This page collects 21 elemental crystals together with their volume per atom and density, which we calculated with PBE+SOC using VASP.

```json
[
  {"crystal": "Pt (fcc)", "volume per atom (Å³)": 15.68, "density (g/cm³)": 20.66},
  {"crystal": "Re (fcc)", "volume per atom (Å³)": 15.01, "density (g/cm³)": 20.60},
  {"crystal": "Pt (bcc)", "volume per atom (Å³)": 15.84, "density (g/cm³)": 20.45},
  {"crystal": "Au (fcc)", "volume per atom (Å³)": 17.80, "density (g/cm³)": 18.38},
  {"crystal": "Ta (bcc)", "volume per atom (Å³)": 18.31, "density (g/cm³)": 16.41},
  {"crystal": "Rh (bcc)", "volume per atom (Å³)": 14.50, "density (g/cm³)": 11.79},
  {"crystal": "Au (diamond)", "volume per atom (Å³)": 28.74, "density (g/cm³)": 11.38},
  {"crystal": "Bi (bcc)", "volume per atom (Å³)": 32.43, "density (g/cm³)": 10.70},
  {"crystal": "Lu (bcc)", "volume per atom (Å³)": 29.33, "density (g/cm³)": 9.91},
  {"crystal": "Nb (bcc)", "volume per atom (Å³)": 18.09, "density (g/cm³)": 8.53},
  {"crystal": "Sb (bcc)", "volume per atom (Å³)": 27.18, "density (g/cm³)": 7.44},
  {"crystal": "Te (bcc)", "volume per atom (Å³)": 28.89, "density (g/cm³)": 7.33},
  {"crystal": "Sn (Pm-3m)", "volume per atom (Å³)": 29.49, "density (g/cm³)": 6.68},
  {"crystal": "In (Pm-3m)", "volume per atom (Å³)": 29.62, "density (g/cm³)": 6.44},
  {"crystal": "Sb (R-3m)", "volume per atom (Å³)": 32.19, "density (g/cm³)": 6.28},
  {"crystal": "La (bcc)", "volume per atom (Å³)": 37.71, "density (g/cm³)": 6.12},
  {"crystal": "Ga (Pm-3m)", "volume per atom (Å³)": 20.22, "density (g/cm³)": 5.73},
  {"crystal": "Sn (diamond)", "volume per atom (Å³)": 36.99, "density (g/cm³)": 5.33},
  {"crystal": "Ge (diamond)", "volume per atom (Å³)": 23.91, "density (g/cm³)": 5.04},
  {"crystal": "Y (bcc)", "volume per atom (Å³)": 32.87, "density (g/cm³)": 4.49},
  {"crystal": "Sr (bcc)", "volume per atom (Å³)": 53.85, "density (g/cm³)": 2.70}
]
```

Of all the crystals in the table, Pt (fcc) has the highest density at 20.66 g/cm³, while Sr has the lowest at 2.70 g/cm³. On the whole, the volume per atom runs against the density: where the density is higher, the volume per atom tends to be smaller. The tendency does not hold for Bi and Ga. Although the density of Bi is higher (10.70 g/cm³ against 5.73 g/cm³), its volume per atom is larger than that of Ga (32.43 Å³ against 20.22 Å³). Because density is the mean atomic mass over the volume per atom, the heavier atoms of Bi (209 u on average, against 70 u for Ga) account for its higher density, even though each of its atoms has more room than in Ga.